### Crystals that contain cadmium: band gaps

Below you'll find band gaps for 10 crystals that contain cadmium. These are calculated values (PBEsol, run in FLEUR). The mean atomic mass isn't a calculated result. It follows directly from the formula.

| crystal | structure | band gap (eV) | mean atomic mass (u) |
|---|---|---|---|
| GaCd3Pt2 | Pn-3m | 0.0 | 133 |
| CdHgTeSe | Pmm2 | 0.0 | 130 |
| Ga3CdPt2 | Pn-3m | 0.0 | 119 |
| LiCdAs | half-Heusler | 0.0 | 65 |
| Zn2CdTeS2 | P3m1 | 0.2 | 72 |
| CaCdO2 | P4/mmm | 0.4 | 46 |
| ZnCdSeS | P3m1 | 0.6 | 72 |
| Cd2SeS | R3m | 0.6 | 84 |
| Mg2CdO3 | C2/m | 1.9 | 35 |
| KCdF3 | cubic perovskite | 3.0 | 42 |

Broadly, the crystals with a higher mean atomic mass are the ones with a smaller band gap, though there are exceptions. Cd2SeS and LiCdAs go against it. The mean atomic mass of Cd2SeS is higher than that of LiCdAs (84 u and 65 u), but the band gap of Cd2SeS is larger: 0.6 eV compared with 0.0 eV.

PBEsol band gaps are typically on the small side compared with measurements.